This entry collects the gap between filled and empty levels and maximum atomic spin moment of 9 point defects in crystals that contain nitrogen. All values come from optB88-vdW calculations run in SIESTA. The geometries are taken from an earlier relaxation carried out with r2SCAN.

| crystal | crystal structure | defect | gap between filled and empty levels (eV) | max. spin moment of an atom (μB) |
|---|---|---|---|---|
| Mg3MoN4 | Pmn2_1 | Ga-doped, cell of 32 atoms | 0.0 | 0.19 |
| Al2Ga3InN6 | Cm | 16.7% Mn | 0.2 | 3.59 |
| Al5GaN6 | R3 | 4.17% C | 0.4 | 0.44 |
| Si3N4 | Fd-3m | 3.12% C | 0.0 | 0.43 |
| YAlGa4N6 | Cm | Ga vacancy (site 2 of 2), cell of 35 atoms | 0.5 | 0.61 |
| MnCN2 | R-3m | P-doped, cell of 32 atoms | 0.6 | 4.45 |
| Si3Ge2SnN8 | Pm | Cr-doped, cell of 28 atoms | 0.7 | 1.78 |
| Y2CN2O2 | P6_3/mmc | B-doped, cell of 42 atoms | 0.0 | 0.34 |
| Hf3N4 | I-43d | N interstitial, cell of 29 atoms | 0.0 | 0.24 |

There is a broad tendency for the gap between filled and empty levels to follow the maximum atomic spin moment, so that a larger maximum atomic spin moment mostly comes with a larger gap between filled and empty levels. Compare Al2Ga3InN6 with 16.7% Mn with the Ga vacancy in YAlGa4N6. The former has the larger maximum atomic spin moment, 3.59 μB against 0.61 μB, but its gap between filled and empty levels is smaller, 0.2 eV against 0.5 eV.